### Crystals that contain niobium and their computed elastic constant C12, shear modulus and formation energy

For 19 crystals that contain niobium I ran PET-OMat-S calculations in UPET 0.3.1. The table shows the resulting elastic constant C12, shear modulus and formation energy. Whether all of these crystals can be made is not something these calculations show. Some of them exist only on paper.

| crystal | structure | C12 (GPa) | shear modulus (GPa) | formation energy (eV/atom) |
|---|---|---|---|---|
| TaNb2N3 | P-6m2 | 188.02 | 216 | −1.1651 |
| NbMo5N6 | P-3m1 | 203.49 | 207 | −0.5588 |
| Ta2Nb3V2C7 | R3m | 168.39 | 178 | −0.5165 |
| Ti3NbN4 | Pm-3m | 136.52 | 147 | −1.5547 |
| TiNb3C2N2 | R3m | 167.98 | 143 | −0.9184 |
| ZrHf4NbN6 | P3m1 | 156.88 | 133 | −1.6799 |
| TaNbCrMoC2 | P3m1 | 124.59 | 103 | −0.2999 |
| TaNb4N5 | I4/mmm | 327.95 | 87 | −0.9637 |
| TiTaNb2C2 | P3m1 | 103.34 | 80 | −0.5713 |
| NbNiRuSi2 | I-4m2 | 161.51 | 65 | −0.4754 |
| Ti2NbPt | Heusler | 113.53 | 63 | −0.5491 |
| Nb7Fe6 | R-3m | 133.21 | 55 | −0.0848 |
| NbAl2Co | I-4m2 | 145.70 | 40 | −0.2357 |
| ZrNbH4 | R-3m | 108.88 | 39 | −0.4134 |
| NbAlSiC | P-3m1 | 88.11 | 31 | −0.0025 |
| Zr2NbC | P6_3/mmc | 162.87 | 25 | −0.3510 |
| ZrHfNb4 | F-43m | 127.55 | 20 | 0.0459 |
| NbAlRhW | P4mm | 194.95 | 16 | −0.2468 |
| NbCu3Se4 | I-42m | 58.17 | 15 | −0.3495 |

I get the highest formation energy for ZrHfNb4, 0.0459 eV/atom, and the lowest formation energy for ZrHf4NbN6, −1.6799 eV/atom. I see a tendency for a higher formation energy to come with a lower shear modulus, with a few entries that don't follow it.

One case that doesn't fit is Ta2Nb3V2C7 compared with TaNb4N5. The formation energy of Ta2Nb3V2C7 is −0.5165 eV/atom and that of TaNb4N5 is −0.9637 eV/atom, but the shear modulus of Ta2Nb3V2C7 (178 GPa) is higher than the 87 GPa of TaNb4N5. A further case is NbMo5N6 against ZrHf4NbN6. Although NbMo5N6 has the higher formation energy (−0.5588 eV/atom vs. −1.6799 eV/atom), the shear modulus of NbMo5N6 is higher than that of ZrHf4NbN6, 207 GPa vs. 133 GPa.